### Computed mean nearest-neighbour distance and density for crystals of four elements

The mean nearest-neighbour distance and density given here for 10 crystals of four elements are results of PBE+D3 calculations run in CP2K 2026.2. The mean atomic mass is given by the composition and needs no calculation.

```
crystal                mean nearest-neighbour distance (Å)  mean atomic mass (u)  density (g/cm³)
Ga2In2Sb3P (R3m)                                      2.66                  95.7            5.218
ZnSnSeC (I2_12_12_1)                                  2.23                  68.8            5.789
AlGa2InS6 (R3)                                        2.41                  47.4            4.102
In3SbAsP (P3m1)                                       2.65                  95.4            5.231
La2CuAgSi2 (P-6m2)                                    2.71                  84.2            6.291
GaIn2AsP2 (I-4m2)                                     2.51                  72.7            4.803
MgCdTeSe (I2_12_12_1)                                 2.67                  85.8            4.615
NaTlSb2Se4 (C2/m)                                     2.89                  98.3            5.938
Zn2InCuSe4 (I-42m)                                    2.45                  78.1            5.454
BiSbTe2Se (C2/m)                                      3.03                 133.0            6.850
```

- Among these crystals, the mean nearest-neighbour distance is largest for BiSbTe2Se (3.03 Å) and smallest for ZnSnSeC (2.23 Å).
- The mean atomic mass and the mean nearest-neighbour distance tend to rise together across the table.
- Compared with La2CuAgSi2, Ga2In2Sb3P goes against the tendency. Its mean atomic mass is higher (95.7 u against 84.2 u), but its mean nearest-neighbour distance is smaller (2.66 Å against 2.71 Å).